Mean nearest-neighbour distance and minimum direct gap of crystals that contain nitrogen

r2SCAN+D3(BJ) calculations in the unnamed plane-wave code gave the mean nearest-neighbour distance and minimum direct gap listed here for 14 crystals that contain nitrogen.

<table>
<tr><th>crystal</th><th>mean nearest-neighbour distance (Å)</th><th>minimum direct gap (eV)</th></tr>
<tr><td>H4CSN2 (P-42_1m)</td><td>1.1412</td><td>4.28</td></tr>
<tr><td>H4NF (P6_3mc)</td><td>1.1423</td><td>6.85</td></tr>
<tr><td>H4CSN2 (P2_1/c)</td><td>1.1425</td><td>4.77</td></tr>
<tr><td>H7C11N (P2_1/c)</td><td>1.1571</td><td>2.27</td></tr>
<tr><td>TeH4CN2 (Pnma)</td><td>1.1906</td><td>3.02</td></tr>
<tr><td>PbH22C16Br6N2F2 (P-1)</td><td>1.3322</td><td>1.32</td></tr>
<tr><td>ZnCN2 (I-42d)</td><td>1.4090</td><td>4.28</td></tr>
<tr><td>Ag2C2SN2O (Pm)</td><td>1.4771</td><td>2.69</td></tr>
<tr><td>Al2GaB3N6 (P-6m2)</td><td>1.6612</td><td>2.05</td></tr>
<tr><td>Zn4SiGe3N8 (P1)</td><td>1.8482</td><td>2.49</td></tr>
<tr><td>AlGa2In3N6 (Cm)</td><td>1.9794</td><td>1.09</td></tr>
<tr><td>Ga6AsN5 (P31m)</td><td>1.9860</td><td>1.50</td></tr>
<tr><td>YSc4N5 (C2/m)</td><td>2.2223</td><td>1.16</td></tr>
<tr><td>Sc3In2N5 (I4/mmm)</td><td>2.2360</td><td>0.75</td></tr>
</table>

In most cases, a crystal with a larger minimum direct gap has a smaller mean nearest-neighbour distance. Not all crystals follow this. Zn4SiGe3N8 has a larger minimum direct gap than PbH22C16Br6N2F2 (2.49 eV against 1.32 eV) but a larger mean nearest-neighbour distance (1.8482 Å against 1.3322 Å).